Work function, mean nearest-neighbour distance and surface energy of films with (001) faces

For 10 films with (001) faces, the work function, mean nearest-neighbour distance and surface energy were calculated with r2SCAN. The calculations were run in VASP, and the results are collected in the table below.

```
crystal       crystal structure    film  work function (eV)  mean nearest-neighbour distance (Å)  surface energy (J/m²)
ZrTi2N3(001)               Immm  18.4 Å               3.222                                2.118                   3.05
Ni2Cu5(001)                C2/m  14.9 Å               4.668                                2.467                   2.08
Pd(001)                   Fd-3m   4.8 Å               4.878                                2.589                   1.62
NiGe(001)                  Pnma   5.7 Å               4.485                                2.323                   1.50
Al(001)                     fcc  22.1 Å               4.359                                2.811                   1.15
SrSi2(001)               P4_132   8.2 Å               3.576                                2.596                   0.93
Mg4Ni3(001)                C2/m  10.7 Å               3.330                                2.462                   0.93
La(001)                     fcc  20.6 Å               2.712                                3.647                   0.74
YS(001)               rock salt  16.4 Å               2.224                                2.698                   0.68
In(001)                  I4/mmm  15.7 Å               3.994                                3.282                   0.42
```

- A higher surface energy usually goes together with a smaller mean nearest-neighbour distance in this table.
- Ni2Cu5(001) and NiGe(001) run against this tendency. Ni2Cu5(001) has the higher surface energy (2.08 J/m² against 1.50 J/m²), yet its mean nearest-neighbour distance is larger (2.467 Å against 2.323 Å).
- The surface energy ranges from 0.42 J/m² for In(001) to 3.05 J/m² for ZrTi2N3(001).